### Calculated values of maximum atomic spin moment and work function for films that contain nickel

For 12 films that contain nickel, the table gives the maximum atomic spin moment and work function as we calculate them with vdW-DF2, using SIESTA 5.4.2. A relaxation with PBEsol provides the crystal structures for these calculations.

| crystal | crystal structure | film | max. spin moment of an atom (μB) | work function (eV) |
|---|---|---|---|---|
| Co3Ni2Ru(11-20) | P3m1 | 7.6 Å | 1.90 | 4.276 |
| CoNiPd(11-20) | P3m1 | 6.5 Å | 2.01 | 4.523 |
| Co2Ni(0001) | CdI2 type | 12.0 Å | 1.70 | 5.074 |
| Co2Ni3(0001) | – | 10 Å, Co at the surface | 1.73 | 4.960 |
| Fe3Ni2(0001) | R-3m | 8.1 Å | 3.11 | 3.623 |
| MnFe2NiPt2(110) | P4/mmm | 7.6 Å | 4.26 | 4.670 |
| Ni3Au2(0001) | – | 10 Å, Au at the surface | 0.65 | 5.045 |
| Co4Ni(100) | C2/m | 7.1 Å | 1.84 | 4.457 |
| MnNi(110) | CsCl type | 10.1 Å | 3.83 | 4.422 |
| NiPd(10-10) | R-3m | 4.6 Å | 0.91 | 5.068 |
| Ni3Cu2(0001) | – | 10 Å, Cu at the surface | 0.64 | 5.019 |
| Fe2CoNi(110) | Pmmm | 8.1 Å | 2.79 | 4.827 |

We see maximum atomic spin moment and work function move in opposite directions in most rows: a crystal with a larger maximum atomic spin moment usually has a smaller work function. MnFe2NiPt2(110) and Co3Ni2Ru(11-20) go against this tendency: MnFe2NiPt2(110) has the larger maximum atomic spin moment (4.26 μB against 1.90 μB), yet its work function is larger, 4.670 eV against 4.276 eV. The tendency fails for Co2Ni(0001) and Ni3Cu2(0001) too. Here Co2Ni(0001) reaches the larger maximum atomic spin moment (1.70 μB against 0.64 μB), and yet the work function of Co2Ni(0001) is larger than that of Ni3Cu2(0001), at 5.074 eV compared with 5.019 eV. For the remaining crystals the mean work function is 4.760 eV, while for the 3 that contain iron it is 4.373 eV.